The cohesive energies of 7 crystals of space group P-4m2 are given below. These values come from calculations with PBEsol in VASP 6.6.1. Before these calculations, all structures had been relaxed with HSE06. One column is not a calculated result. The mean atomic mass follows from the formula of each crystal.

```
crystal,mean atomic mass (u),cohesive energy (eV/atom)
MgCdSe2,74,3.1
MgCdS2,50,3.4
Ga2SbP,73,3.5
ZnGeP2,50,3.6
ZnSiP2,39,3.8
GeSnC2,54,5.4
GeSiC2,31,6.3
```

Compare any two crystals in the table. In most cases, the one with the higher cohesive energy has the lower mean atomic mass. An exception to the trend: GeSnC2 has a higher cohesive energy than MgCdS2 (5.4 eV/atom against 3.4 eV/atom), but a higher mean atomic mass (54 u against 50 u).